### Calculated maximum zone-centre phonon frequency without LO shift, band gap and c-axis lattice thermal conductivity at 300 K for crystals that contain beryllium

The table lists 11 crystals that contain beryllium. For each, it gives the maximum zone-centre phonon frequency without LO shift, band gap and c-axis lattice thermal conductivity at 300 K. All values were calculated with PBEsol in VASP.

```
crystal	structure	max. phonon at Γ, no LO shift (cm⁻¹)	band gap (eV)	c-axis lattice thermal conductivity at 300 K (W/(m K))
NaBeAs	P6_3/mmc	583.7	1.24	2.5
Be4Te3Se	P-4m2	555.7	1.73	36.3
BaBe2N2	I4/mcm	1010.7	1.24	4.7
CaBe2N2	I4/mcm	1112.8	2.40	6.6
SrBe2N2	I4/mcm	1049.7	1.90	6.8
NaBeP	P6_3/mmc	655.7	1.34	4.9
RbBe2BO3F2	R32	1290.7	6.07	1.0
ZnBeS2	P6_3mc	619.4	2.71	20.8
ZnBeS2	R3m	574.1	2.69	23.4
K4BeAs2	R-3m	777.8	0.91	1.0
ZnBeS2	I-42d	569.4	2.98	21.5
```

A higher c-axis lattice thermal conductivity at 300 K mostly goes with a lower maximum zone-centre phonon frequency without LO shift. The link is not strict. SrBe2N2 and NaBeAs break this trend. SrBe2N2 has the higher c-axis lattice thermal conductivity at 300 K of the two, 6.8 W/(m K) against 2.5 W/(m K). Yet its maximum zone-centre phonon frequency without LO shift is higher: 1049.7 cm⁻¹ against 583.7 cm⁻¹. A further exception follows. For CaBe2N2, the c-axis lattice thermal conductivity at 300 K is 6.6 W/(m K). For K4BeAs2, it is 1.0 W/(m K). So CaBe2N2 has the higher c-axis lattice thermal conductivity at 300 K. But the maximum zone-centre phonon frequency without LO shift of CaBe2N2 is higher, at 1112.8 cm⁻¹ against 777.8 cm⁻¹ for K4BeAs2. Consider CaBe2N2 1112.8 cm⁻¹, SrBe2N2 1049.7 cm⁻¹, BaBe2N2 1010.7 cm⁻¹. One element is replaced by the next in its group. The maximum zone-centre phonon frequency without LO shift goes down each time.